The band gap and mean nearest-neighbour distance of crystals that contain oxygen

None of the numbers in this table were measured. They are the band gap and mean nearest-neighbour distance of 9 crystals that contain oxygen, computed with LAK in VASP 6.6.1. Whether every crystal listed here can actually be made is a question these calculations do not answer, and some of them have so far existed only in theory.

| crystal | band gap (eV) | mean nearest-neighbour distance (Å) |
|---|---|---|
| YAlO3 (R-3c) | 5.7 | 1.97 |
| HfGeO4 (I4_1/a) | 5.0 | 1.85 |
| ScTaPb2O6 (Amm2) | 3.5 | 2.05 |
| Ca2ZrTiO6 (Fm-3m) | 3.1 | 2.14 |
| PbSb2O6 (P-31m) | 2.9 | 2.07 |
| KScTi2O6 (Amm2) | 2.8 | 1.99 |
| TaIrO4 (P2_1/c) | 0.8 | 1.99 |
| MnNiO2 (P2/m) | 0.7 | 2.17 |
| Sr2GaBiO6 (Fm-3m) | 0.0 | 2.17 |

The mean nearest-neighbour distance and the band gap are broadly linked in an inverse way, in that crystals with a larger mean nearest-neighbour distance mostly show a smaller band gap. Compare Ca2ZrTiO6 and TaIrO4: the mean nearest-neighbour distance is larger for Ca2ZrTiO6 (2.14 Å, against 1.99 Å), while the band gap is larger (3.1 eV, against 0.8 eV).